Each of the 15 crystals that contain copper below appears with its net spin moment per atom and volume per atom. The values come from calculations with PBEsol in VASP.

```
crystal            net moment per atom (μB)  volume per atom (Å³)
Li2CoCuO4 (I-4m2)                       0.1                 8.158
BeCu3O4 (P3m1)                          0.0                 9.742
Co2NiCu2 (Immm)                         0.7                10.729
CoCu5 (P2/m)                            0.2                11.164
Ta2CuO6 (Cmmm)                          0.1                11.362
Co4NiCu2Pt (P2/m)                       0.9                11.371
AlCoCu2 (P4mm)                          0.1                11.500
Al2Co2Cu3 (R3m)                         0.4                11.985
FeCuSO (Cm)                             0.0                12.781
Na2CuO2 (I4/mmm)                        0.2                13.867
KCrCuN2 (P-4m2)                         0.4                14.858
Mn2Cu2PbAs (P4mm)                       1.3                15.944
FeCu2SnS4 (Fmm2)                        0.0                19.020
HfCrCuSe4 (P2/m)                        0.4                19.478
Cs2CuCl4 (I4/mmm)                       0.1                28.866
```

The volume per atom and the net spin moment per atom show no clear relation in this table. The 6 crystals that contain cobalt have a mean volume per atom of 10.818 Å³, the others one of 16.213 Å³.

The calculations say nothing about whether each of these crystals can be made, and some remain purely on paper.